The table below lists the work function and density of states near the Fermi level of 6 films that contain copper, all calculated with PBEsol in PySCF. Before these calculations, the structures had been relaxed with PBE, which is another method.

| crystal | crystal structure | film | work function (eV) | DOS within 0.2 eV of the Fermi level (states/eV per atom) |
|---|---|---|---|---|
| Cu2Pt(11-20) | P-3m1 | 4.0 Å | 5.0 | 0.87 |
| Cu2Au2Sn3Pb(010) | – | 11 Å, Pb at the surface | 4.1 | 0.54 |
| Al4Cu3Ir2(100) | – | 9 Å, Ir at the surface | 5.1 | 0.47 |
| Cu2Au2SiSn3(010) | – | 11 Å, Si at the surface | 4.8 | 0.47 |
| CuAuSn2(010) | – | 11 Å, Sn at the surface | 4.4 | 0.53 |
| Al2Cu(100) | – | 9 Å, Al at the surface | 4.1 | 0.37 |

As far as this table goes, the density of states near the Fermi level doesn't follow the work function in any consistent way. The highest density of states near the Fermi level here belongs to Cu2Pt(11-20), at 0.87 states/eV per atom. The lowest density of states near the Fermi level belongs to Al2Cu(100), at 0.37 states/eV per atom.